Crystals of space group P4/mmm that contain nitrogen, calculated volume per atom, density and lattice parameter c

The following table gives volume per atom, density and lattice parameter c for 17 crystals of space group P4/mmm that contain nitrogen. These are calculated values, obtained with VASP at the LAK level. The mean atomic mass is derived from the formula, not from the calculations.

| crystal | volume per atom (Å³) | density (g/cm³) | mean atomic mass (u) | c (Å) |
|---|---|---|---|---|
| TiCrCN | 9.8 | 5.3 | 31.5 | 4.271 |
| ScAlN2 | 10.2 | 4.1 | 25.0 | 4.342 |
| ScGaN2 | 10.8 | 5.5 | 35.7 | 4.428 |
| InAlN2 | 10.9 | 6.4 | 42.5 | 4.429 |
| ZrTiN2 | 11.2 | 6.2 | 41.8 | 4.470 |
| Nb2CN | 11.2 | 7.8 | 53.0 | 4.484 |
| GaInN2 | 11.5 | 7.7 | 53.1 | 4.502 |
| HfGeN2 | 12.0 | 9.6 | 69.8 | 4.610 |
| ZrHfN2 | 12.1 | 10.2 | 74.4 | 4.585 |
| YGaN2 | 12.9 | 6.0 | 46.7 | 4.656 |
| YScN2 | 13.5 | 5.0 | 40.5 | 4.752 |
| Li5MoAs2N | 13.8 | 3.9 | 32.7 | 3.981 |
| YInN2 | 14.1 | 6.8 | 57.9 | 4.839 |
| CaAg2IN | 21.8 | 6.0 | 79.3 | 5.102 |
| Na2CaIN | 22.9 | 3.3 | 45.4 | 4.763 |
| SrCa2SbN | 25.2 | 4.0 | 60.7 | 5.195 |
| Sr2CaSbN | 27.0 | 4.3 | 70.2 | 4.927 |

The largest lattice parameter c belongs to SrCa2SbN (5.195 Å) and the smallest to Li5MoAs2N (3.981 Å). There is a general tendency for the volume per atom to be larger where the lattice parameter c is larger. This does not hold for every pair. Nb2CN has the larger lattice parameter c (4.484 Å against 3.981 Å for Li5MoAs2N), yet its volume per atom is smaller: 11.2 Å³ against 13.8 Å³. For the 4 entries that contain calcium, the mean lattice parameter c is 4.997 Å. The remaining entries have a mean of 4.488 Å.